## Computed bulk modulus, Debye temperature and Young's modulus of crystals that contain manganese

The bulk modulus, Debye temperature and Young's modulus given here for 13 crystals that contain manganese came from LDA calculations run in the unnamed code.

```
crystal   structure  bulk modulus (GPa)  elastic Debye temperature (K)  Young's modulus (GPa)
MnCo2Sb     Heusler                 199                         303.64                  119.6
MnAlNiAu       Pmmm                 186                         370.72                  195.6
MnInNiRh       Pmmm                 186                         376.79                  194.3
MnMo      CsCl type                 303                         380.45                  191.6
Mn3Ge2Pb     P6/mmm                 150                         410.40                  222.8
MnCoRhGe      F-43m                 237                         411.42                  213.2
Mn4Co3Pt     P4/mmm                 212                         417.52                  225.5
MnGaNiRh       Pmmm                 213                         419.79                  216.8
Mn3Ge2Sn     P6/mmm                 153                         458.67                  232.0
MnGaCo2     Heusler                 243                         491.25                  261.1
V2Mn2O7        C2/m                 142                         495.73                  128.1
MnFe      CsCl type                 289                         551.56                  306.0
MnCo2Si     Heusler                 263                         593.37                  315.9
```

A higher Young's modulus tended to go with a higher Debye temperature in this table. Not every pair followed it. Mn3Ge2Pb had a higher Young's modulus than V2Mn2O7 (222.8 GPa against 128.1 GPa), but a Debye temperature of 410.40 K, which was lower than the 495.73 K of V2Mn2O7. The Debye temperature ranged from 303.64 K for MnCo2Sb to 593.37 K for MnCo2Si.